**Crystals that contain tellurium: formation energy, longitudinal speed of sound, transverse speed of sound and mean nearest-neighbour distance**

This table gives calculated formation energy, longitudinal speed of sound, transverse speed of sound and mean nearest-neighbour distance of 7 crystals that contain tellurium. The calculations were done with r2SCAN+rVV10 in VASP.

| crystal | formation energy (eV/atom) | longitudinal speed of sound (km/s) | transverse speed of sound (km/s) | mean nearest-neighbour distance (Å) |
|---|---|---|---|---|
| HgTe (wurtzite) | -0.15 | 2.8 | 1.27 | 2.8317 |
| PbTe (rock salt) | -0.51 | 3.2 | 1.85 | 3.2456 |
| PtTeSe (P3m1) | -0.43 | 3.3 | 1.87 | 2.6082 |
| Ge3Te2Se (P3m1) | -0.08 | 3.5 | 2.13 | 2.7582 |
| Cd3Te2Se (P-3m1) | -0.46 | 3.7 | 1.97 | 2.9447 |
| Sn3Te2Se (P-3m1) | -0.33 | 3.8 | 2.22 | 3.0881 |
| MgSnTe2 (P4/mmm) | -0.60 | 4.0 | 2.31 | 3.0734 |

No crystal in the table exceeds the longitudinal speed of sound of MgSnTe2, 4.0 km/s, and none falls below that of HgTe, 2.8 km/s. Most crystals with a higher transverse speed of sound also have a higher longitudinal speed of sound, with some exceptions. The trend does not always hold. Ge3Te2Se has a higher transverse speed of sound than Cd3Te2Se (2.13 km/s against 1.97 km/s), yet its longitudinal speed of sound is lower: 3.5 km/s compared with 3.7 km/s.